# Films with (001) faces: calculated net spin moment per atom and mean nearest-neighbour distance

The table below lists the net spin moment per atom and mean nearest-neighbour distance of 18 films with (001) faces, all calculated with PBE in VASP.

```
crystal        crystal structure                     film  net moment per atom (μB)  mean nearest-neighbour distance (Å)
Ti4PtSi3(001)                  –  10 Å, Pt at the surface                       0.1                                 2.49
VO2(001)                P4_2/mnm                    5.7 Å                       0.3                                 1.78
LaCe2Te3(001)                  –  10 Å, Ce at the surface                       0.4                                 3.14
Ag3Ir2(001)                    –  10 Å, Ir at the surface                       0.5                                 2.86
NiPd(001)                   Pmmn                   21.6 Å                       0.5                                 2.54
Ni(001)                      fcc                   14.1 Å                       0.6                                 2.46
LiErO2(001)             I4_1/amd                    5.2 Å                       0.8                                 2.17
FeB(001)                    Cmcm                    5.9 Å                       0.8                                 1.93
MnSi(001)                  P2_13                    9.0 Å                       0.8                                 2.33
CoNiPt(001)                    –  13 Å, Pt at the surface                       1.0                                 2.53
VCr2Te4(001)                C2/m                   12.3 Å                       1.3                                 2.67
ErSb(001)              rock salt                    6.2 Å                       1.4                                 3.14
Fe2Ni2Pd(001)                  –  13 Å, Pd at the surface                       1.5                                 2.49
NaGdO2(001)             I4_1/amd                   10.6 Å                       1.8                                 2.30
Fe2Co3(001)               I4/mmm                    7.1 Å                       2.1                                 2.40
MnO(001)               rock salt                    8.9 Å                       2.4                                 2.22
Fe(001)                      bcc                    7.1 Å                       2.7                                 2.44
EuS(001)               rock salt                    8.8 Å                       3.5                                 2.88
```

Of all the crystals in the table, EuS(001) has the largest net spin moment per atom, 3.5 μB, and Ti4PtSi3(001) the smallest, 0.1 μB. The net spin moment per atom does not follow the mean nearest-neighbour distance in any obvious way here. Compare Ag3Ir2(001) and EuS(001). Their mean nearest-neighbour distance is almost equal (2.86 Å and 2.88 Å), while the net spin moment per atom is 0.5 μB for the first and 3.5 μB for the second.